For 17 crystals of space group P-4m2 we calculated the volume per atom and density with PBE in VASP, and the results are gathered in the table below. The mean atomic mass is included for reference and is fixed by the formula, not by any calculation.

| crystal | mean atomic mass (u) | volume per atom (Å³) | density (g/cm³) |
|---|---|---|---|
| CdPb3Te2 | 164.87 | 32.8 | 8.4 |
| ZnCd5Te6 | 116.09 | 35.0 | 5.5 |
| In2SbSe3 | 98.05 | 26.6 | 6.1 |
| BeTe3 | 97.95 | 30.4 | 5.3 |
| MgCd3Se4 | 84.68 | 29.1 | 4.8 |
| B2BiAs | 76.38 | 17.2 | 7.4 |
| YGa3As2 | 74.65 | 24.9 | 5.0 |
| Ga3InP4 | 55.99 | 22.2 | 4.2 |
| Be3TeSe2 | 52.10 | 19.1 | 4.5 |
| Al3WB2 | 47.73 | 12.4 | 6.4 |
| AlGa5P6 | 46.79 | 20.9 | 3.7 |
| LaO4 | 40.58 | 21.9 | 3.1 |
| Na3LaN2 | 39.32 | 19.6 | 3.3 |
| Si | 28.09 | 27.3 | 1.7 |
| CaCuH2 | 26.41 | 11.5 | 3.8 |
| Na3AlO3 | 20.56 | 18.0 | 1.9 |
| Si3B5 | 17.29 | 11.5 | 2.5 |

On the whole, the mean atomic mass follows the volume per atom: where the volume per atom is larger, the mean atomic mass tends to be higher too. Si and B2BiAs break the pattern: Si has the larger volume per atom of the two (27.3 Å³ versus 17.2 Å³), and still its mean atomic mass (28.09 u) is lower than that of B2BiAs (76.38 u). Splitting the table helps here: the 3 crystals that contain cadmium reach a mean volume per atom of 32.3 Å³, and the remaining ones 20.2 Å³.